Minimum direct gaps of crystals that contain sulfur

The table lists the minimum direct gaps of 10 crystals that contain sulfur, calculated with vdW-DF-cx in SIESTA 5.4.2. Structures: relaxed with r2SCAN before these calculations. The column of mean atomic mass is taken from the formula alone.

| crystal | mean atomic mass (u) | minimum direct gap (eV) |
|---|---|---|
| Mg2Zn3SeS4 (I-4m2) | 45.2 | 2.53 |
| ZnS (R3m) | 48.7 | 2.41 |
| ZnS (P6_3mc) | 48.7 | 2.39 |
| BaLi2GeS4 (I-42m) | 44.0 | 2.19 |
| NaLuSeS (I4_1md) | 77.2 | 1.83 |
| CsAgMoS4 (F-43m) | 66.4 | 1.81 |
| SnS2 (Fd-3m) | 60.9 | 1.25 |
| Ge7Te3Se3S (Cm) | 82.9 | 0.45 |
| CuAgS (Cmcm) | 67.8 | 0.36 |
| GaIn3S4 (I-42m) | 67.8 | 0.19 |

Of all entries, Mg2Zn3SeS4 has the largest minimum direct gap, at 2.53 eV, while GaIn3S4 has the smallest, at 0.19 eV. In most pairs of crystals, the one with the larger minimum direct gap has the lower mean atomic mass. The trend fails for ZnS (R3m) against BaLi2GeS4. With the larger minimum direct gap (2.41 eV against 2.19 eV), ZnS (R3m) has the higher mean atomic mass (48.7 u against 44.0 u). Averaged over the 3 crystals that contain zinc, the minimum direct gap is 2.44 eV, against 1.15 eV for the remainder.